# Gap between filled and empty levels and defect formation energy of point defects in crystals that contain germanium

Below are 8 point defects in crystals that contain germanium. For each, the table gives gap between filled and empty levels and defect formation energy, calculated with r2SCAN in GPAW 26.7.0.

```
crystal   crystal structure                                                       defect  gap between filled and empty levels (eV)  defect formation energy (eV)
Si7Ge                  P3m1                            Xe interstitial, cell of 33 atoms                                      0.05                         8.405
Si3Ge3N8               P31c                            Ge interstitial, cell of 29 atoms                                      1.28                         4.871
Si3Ge                  Pmma                                 Ge vacancy, cell of 31 atoms                                      0.00                         3.794
SiGe                   Imm2         Ge vacancy (next to 3 Ge and 1 Si), cell of 31 atoms                                      0.00                         3.008
SiGe7Sn4               P3m1                   Sn vacancy (site 2 of 4), cell of 35 atoms                                      0.00                         2.440
Si8GeSn3               P31m         Si vacancy (next to 1 Ge and 3 Sn), cell of 35 atoms                                      0.00                         1.250
SiGe3                  C2/m  Si-on-Ge antisite (next to 2 Ge and 2 Si), cell of 32 atoms                                      0.65                         0.026
Ge2SiN4              P2_1/m            Si-on-Ge antisite (site 2 of 2), cell of 28 atoms                                      3.54                        −2.484
```

Compare gap between filled and empty levels with defect formation energy. No clear pattern emerges in this table.